## Distance to the site's neighbours and change in volume per atom for a set of arsenic-doped crystals

The table below lists the distance to the site's neighbours and change in volume per atom of 8 arsenic-doped crystals, calculated with PBEsol in VASP 6.6.1.

| crystal | crystal structure | defect | mean distance to neighbours (Å) | change in volume (%) |
|---|---|---|---|---|
| Cd2SeS | R3m | As-doped, +0.5% biaxial strain in the (0001) plane, cell of 28 atoms | 2.58 | 0.101 |
| Si3Ge2Sn | P3m1 | As-doped, cell of 24 atoms | 2.50 | 0.214 |
| Ag3SBr | R3 | As-doped, cell of 35 atoms | 2.57 | 0.308 |
| TaAgS3 | Cmcm | As-doped, cell of 30 atoms | 2.53 | 0.540 |
| Cu3N | ReO3 type | As-doped, cell of 32 atoms | 2.39 | 0.605 |
| ScPO4 | I4_1/amd | As-doped, cell of 36 atoms | 1.69 | 1.941 |
| ZnN2O6 | Pa-3 | As-doped, cell of 36 atoms | 1.66 | 3.518 |
| Ti4BS2N | P-3m1 | As-doped, cell of 32 atoms | 2.39 | 4.623 |

Among these crystals, the distance to the site's neighbours is largest for As-doped Cd2SeS (2.58 Å) and smallest for As-doped ZnN2O6 (1.66 Å). Crystals with a larger change in volume per atom tend to have a smaller distance to the site's neighbours, although the relation is not strict.

The tendency does not hold for As-doped Ti4BS2N and As-doped ScPO4. The change in volume per atom is 4.623 % for As-doped Ti4BS2N and 1.941 % for As-doped ScPO4, but the distance to the site's neighbours of As-doped Ti4BS2N, 2.39 Å, is larger than the 1.69 Å of As-doped ScPO4. Among the 4 crystals that contain sulfur, the distance to the site's neighbours averages 2.52 Å, whereas the remaining crystals average 2.06 Å.